### Crystals that contain magnesium: minimum direct gap, effective hole mass and elastic constant C12

This table holds calculated minimum direct gap, effective hole mass and elastic constant C12 for 9 crystals that contain magnesium. The method was WC, and the program SIESTA.

| crystal | minimum direct gap (eV) | hole mass (mₑ) | C12 (GPa) |
|---|---|---|---|
| MgSiAs2 (I-42d) | 1.236 | 0.2 | 44.6 |
| Mg2HgTe2Se (P3m1) | 0.811 | 0.2 | 34.3 |
| MgHgO2 (R-3m) | 2.236 | 1.3 | 47.7 |
| MgS (wurtzite) | 3.297 | 0.7 | 48.8 |
| MgGeN2 (R-3m) | 2.503 | 0.6 | 100.2 |
| MgHgTe2 (P3m1) | 0.478 | 0.2 | 32.6 |
| MgSnAs2 (I-42d) | 0.413 | 0.1 | 40.6 |
| MgGeAs2 (I-42d) | 0.520 | 0.1 | 41.3 |
| MgS3 (P-42_1m) | 1.437 | 0.6 | 62.7 |

Among these crystals the elastic constant C12 is highest for MgGeN2 (100.2 GPa) and lowest for MgHgTe2 (32.6 GPa). As a tendency, the crystals whose elastic constant C12 is higher also show a larger minimum direct gap. An exception is found in MgGeN2 and MgS: the elastic constant C12 of MgGeN2 is higher (100.2 GPa against 48.8 GPa), but its minimum direct gap of 2.503 eV is smaller than the 3.297 eV of MgS. The series MgSiAs2 44.6 GPa, MgGeAs2 41.3 GPa, MgSnAs2 40.6 GPa replaces one element by the next heavier member of its group each time. The elastic constant C12 decreases at every step. The 3 crystals that contain mercury have a mean elastic constant C12 of 38.2 GPa. The others have a mean of 56.4 GPa.